## Table: change in volume per atom, substitution energy, distance to the site's neighbours and gap between filled and empty levels for point defects in crystals that contain fluorine

This table lists the change in volume per atom, substitution energy, distance to the site's neighbours and gap between filled and empty levels of 8 point defects in crystals that contain fluorine. All values were calculated with PBE in the unnamed code.

```
crystal  crystal structure                      defect  change in volume (%)  substitution energy (eV)  mean distance to neighbours (Å)  gap between filled and empty levels (eV)
CaMnF4              I4/mcm  In-doped, cell of 24 atoms                 2.512                      5.96                             2.46                                     0.074
Ca3PbF8             P4/mmm  Au-doped, cell of 48 atoms                −1.329                      5.60                             2.46                                     0.000
Cs3AlF6              Fm-3m   H-doped, cell of 40 atoms                −0.066                      4.91                             1.74                                     4.550
LiF              rock salt  Cl-doped, cell of 54 atoms                 4.231                      3.44                             2.26                                     7.699
ZnSnF6                  Pm  Pb-doped, cell of 32 atoms                 2.076                      2.67                             2.14                                     0.825
BeF2                P3_121  Al-doped, cell of 27 atoms                 6.322                      2.44                             1.84                                     1.213
ZrSeF2              P4/mmm  Ti-doped, cell of 32 atoms                −2.015                      1.28                             2.01                                     0.369
KCaCO3F              P-6m2  Ba-doped, cell of 28 atoms                 2.325                      0.82                             2.78                                     0.000
```

- Compare two groups. Group one: the 3 crystals that contain calcium, with a mean gap between filled and empty levels of 0.025 eV. Group two: the rest, with 2.931 eV.
- A rough rule holds in this set. A larger distance to the site's neighbours tends to come with a smaller gap between filled and empty levels. Treat it as a tendency only.
- Not every pair follows the trend. For Cl-doped LiF the distance to the site's neighbours is 2.26 Å and the gap between filled and empty levels is 7.699 eV. For Al-doped BeF2 they are 1.84 Å and 1.213 eV. So Cl-doped LiF has the larger distance to the site's neighbours, but its gap between filled and empty levels is larger.

Each defect is neutral. The energy counts atoms as taken from or given to the pure elements.